Calculated values of maximum gap near the Fermi level and defect formation energy for point defects in crystals that contain sulfur

Listed below are the maximum gap near the Fermi level and defect formation energy of 10 point defects in crystals that contain sulfur, each computed at the PBE+D3(BJ) level with GPAW 26.7.0.

```
crystal      crystal structure                                                                                                 defect  max. gap near the Fermi level (eV)  defect formation energy (eV)
SnSeS                     P3m1                                                                       O interstitial, cell of 25 atoms                                 0.4                         -0.65
Ga2In2SeS3                P3m1  Ga-on-In antisite (next to 1 In and 3 Se), +1.5% biaxial strain in the (0001) plane, cell of 32 atoms                                 0.6                         -0.26
In4Se3S                   P3m1                                                       S-on-Se antisite (site 3 of 3), cell of 32 atoms                                 0.5                         -0.25
WMoS4                      R3m                                                                       F interstitial, cell of 25 atoms                                 0.7                          0.16
ZrHfSeS3                  P3m1                                                       Se-on-S antisite (site 3 of 3), cell of 24 atoms                                 0.4                          0.55
W3MoS8                   P-6m2                                                                      Cu interstitial, cell of 49 atoms                                 0.5                          1.81
MoSeS                    P-6m2                                                                           Se vacancy, cell of 23 atoms                                 0.3                          2.86
Ga6In2Se5S3               P3m1                                                       In-on-S antisite (site 2 of 3), cell of 48 atoms                                 0.2                          3.21
WSeS                      P3m1                                                              S vacancy (site 2 of 4), cell of 35 atoms                                 0.5                          3.66
TiSnSe2S2                 P3m1                                                                           Ti vacancy, cell of 23 atoms                                 0.6                          5.19
```

With 5.19 eV, the Ti vacancy in TiSnSe2S2 showed the highest defect formation energy of all entries. At the other end, the defect formation energy of the O interstitial in SnSeS was -0.65 eV. No clear relation between the defect formation energy and the maximum gap near the Fermi level was found in this table.

The defects carried no charge, and the pure elements served as the reference for exchanged atoms in their energies.